### Calculated densities of crystals of space group P4_2/mnm

In this round I calculated densities for 13 crystals of space group P4_2/mnm using UPET with PET-OMat-S, and I list the values here. The column of mean atomic mass is derived from the formula of each crystal rather than calculated.

| crystal | mean atomic mass (u) | density (g/cm³) |
|---|---|---|
| HfO2 | 70.2 | 9.177 |
| ZnO | 40.7 | 5.204 |
| MoO2 | 42.6 | 5.910 |
| TiO2 | 26.6 | 4.131 |
| ZnSe | 72.2 | 4.819 |
| Be | 9.0 | 1.868 |
| Nb2ZnSe6 | 80.6 | 5.536 |
| Fe2TeO6 | 37.3 | 5.518 |
| GaN | 41.9 | 5.653 |
| PdF2 | 48.1 | 5.562 |
| Ga3Co | 67.0 | 6.969 |
| ZrO2 | 41.1 | 5.213 |
| Li2MnF6 | 20.3 | 3.145 |

I find the highest density for HfO2, at 9.177 g/cm³, and the lowest density for Be, at 1.868 g/cm³. On the whole, a higher density is mostly found in the crystals whose mean atomic mass is higher. The trend does not hold for ZnSe and GaN. Although the mean atomic mass of ZnSe is higher (72.2 u compared with 41.9 u), its density of 4.819 g/cm³ is lower than the 5.653 g/cm³ of GaN. I find ZnSe to be the less dense crystal despite its heavier atoms. Each atom takes up more room (24.871 Å³ for ZnSe, 12.298 Å³ for GaN), and because density is the mean atomic mass divided by the volume per atom, the extra room outweighs the extra mass. Another exception comes from Nb2ZnSe6 and MoO2. Although Nb2ZnSe6 has the higher mean atomic mass of the two (80.6 u versus 42.6 u), its density (5.536 g/cm³) is lower than that of MoO2 (5.910 g/cm³). Density is the mean atomic mass divided by the volume per atom. The atoms of Nb2ZnSe6 are heavier than those of MoO2, but its volume per atom is 24.163 Å³ against 11.983 Å³, and this is why Nb2ZnSe6 ends up the less dense of the two. In the series TiO2 4.131 g/cm³, ZrO2 5.213 g/cm³, HfO2 9.177 g/cm³, only one element changes, moving down a group, and the density rises at each step.